# A table of crystals of space group I4/mmm that contain cobalt with their maximum zone-centre phonon frequency without LO shift and elastic constant C13

We consider 13 crystals of space group I4/mmm that contain cobalt. Their maximum zone-centre phonon frequency without LO shift and elastic constant C13, given in the table, are results of PBEsol calculations carried out in the unnamed plane-wave code.

| crystal | max. phonon at Γ, no LO shift (cm⁻¹) | C13 (GPa) |
|---|---|---|
| Al2Co | 465.9 | 118 |
| TiCo2Si2 | 563.2 | 131 |
| ThCo2Si2 | 384.4 | 135 |
| Al4Co2AgRu | 377.4 | 142 |
| Co2Ni3Si10 | 429.0 | 145 |
| V7Co | 314.4 | 146 |
| VCo2Si2 | 590.1 | 148 |
| CoCu2 | 254.8 | 154 |
| MnCo5Pd2 | 294.3 | 159 |
| Ta8Co | 182.4 | 167 |
| FeCo4Ni4 | 284.9 | 190 |
| Fe2CoPt5 | 236.8 | 191 |
| FeCo8 | 274.4 | 197 |

Of the crystals in the table, FeCo8 has the highest elastic constant C13, at 197 GPa, and Al2Co the lowest, at 118 GPa. A general tendency may be observed here: the higher the elastic constant C13, the lower, as a rule, the maximum zone-centre phonon frequency without LO shift. One exception is VCo2Si2. Its elastic constant C13 of 148 GPa exceeds the 135 GPa of ThCo2Si2, while its maximum zone-centre phonon frequency without LO shift, at 590.1 cm⁻¹, is higher than that of ThCo2Si2, at 384.4 cm⁻¹. A comparison of V7Co and VCo2Si2 is instructive. Their elastic constants C13 nearly coincide, at 146 GPa and 148 GPa, while their maximum zone-centre phonon frequencies without LO shift are 314.4 cm⁻¹ and 590.1 cm⁻¹. If we separate the 3 crystals that contain iron from the rest, we find a mean elastic constant C13 of 193 GPa for them and of 144 GPa for the others.